## Volume per atom and density in crystals of three elements

The table below lists the volume per atom and density of 15 crystals of three elements. I calculated all values with r2SCAN in the unnamed code.

```
crystal   structure  volume per atom (Å³)  density (g/cm³)
MgHg4Te5      I-4m2                  35.2              6.9
InAuTe2         R3m                  34.1              6.9
AlIn3Sb4       P3m1                  33.7              5.3
Sn3Se2S        C2/m                  26.3              5.7
Ca2LiAg3      P-3m1                  22.9              5.0
Hf2GeSn         R3m                  22.4             10.2
Ga6As5N        P31m                  20.4              5.5
Zr2TaGe6       C222                  17.3              8.5
SrZn2Cu3     P6/mmm                  16.6              6.8
NbSiAs       P4/nmm                  16.2              6.7
NbBiO4         Pnna                  14.0              7.2
LuTaN2     P6_3/mmc                  11.5             13.8
TiVO4         I-4m2                  11.0              4.1
ScFeO3          R32                  10.9              4.5
ZrHfH4         R-3m                   8.9              8.5
```

Knowing the density of a crystal in this table does not help much in guessing its volume per atom. To get the density, take the mean atomic mass and divide it by the volume per atom. Working in u and Å³, the result times 1.6605 is the density in g/cm³. Splitting the table in two, I get a mean density of 5.3 g/cm³ for the 3 crystals that contain oxygen and of 7.5 g/cm³ for the rest.